A table of crystals that contain titanium and their density and volume per atom

Below are calculated density and volume per atom for 14 crystals that contain titanium. The calculations used PBE and ran in VASP. The mean atomic mass is not a calculated result. It follows directly from each formula.

| crystal | structure | mean atomic mass (u) | density (g/cm³) | volume per atom (Å³) |
|---|---|---|---|---|
| Ti2Ta3N5 | P-6m2 | 70.9 | 11.2 | 10.5 |
| Ti4C3 | I4/mmm | 32.5 | 4.7 | 11.6 |
| Zr5TiN6 | P4/mmm | 49.0 | 6.9 | 11.8 |
| ZrTiN | P4/nmm | 51.0 | 6.0 | 14.2 |
| Ti3NiSi4 | Pmm2 | 39.3 | 4.6 | 14.3 |
| Ti7Si16 | Cm | 34.1 | 3.8 | 14.8 |
| TiOs | NiAs type | 119.0 | 13.0 | 15.2 |
| Ti4B | I-43m | 40.5 | 4.3 | 15.8 |
| SrTi2O4 | F-43m | 35.3 | 3.6 | 16.2 |
| TiClF | P6_3mc | 34.1 | 3.2 | 17.9 |
| TiAl3 | Cmmm | 32.2 | 3.0 | 18.0 |
| TiSb | NiAs type | 84.8 | 6.4 | 22.1 |
| Ti3Al2 | P6/mmm | 39.5 | 2.8 | 23.7 |
| TiGa3Se2 | P6/mmm | 69.2 | 3.4 | 33.5 |

The volume per atom ranges from 10.5 Å³ for Ti2Ta3N5 up to 33.5 Å³ for TiGa3Se2. As a rule, the volume per atom goes down as the density goes up. It is a tendency, not a law. The tendency does not hold for TiOs and Ti4C3. With 13.0 g/cm³ against 4.7 g/cm³, TiOs has the higher density, but with 15.2 Å³ against 11.6 Å³, its volume per atom is larger. In TiOs, each atom has more space than in Ti4C3. On that basis alone, TiOs would be the lighter material. But its atoms weigh 119.0 u on average, against 32.5 u in Ti4C3. So TiOs is denser. TiSb breaks the pattern too when set beside Ti7Si16. It has the higher density of the two, 6.4 g/cm³ against 3.8 g/cm³. Its volume per atom of 22.1 Å³ is still larger than the 14.8 Å³ found for Ti7Si16. The atoms of TiSb take up more room than those of Ti7Si16. Yet TiSb is the denser of the two. The reason is mass. The atoms of TiSb weigh 84.8 u on average, against 34.1 u for Ti7Si16. Split the table in two. The 3 crystals that contain nitrogen average 12.2 Å³ in volume per atom, the rest 18.5 Å³.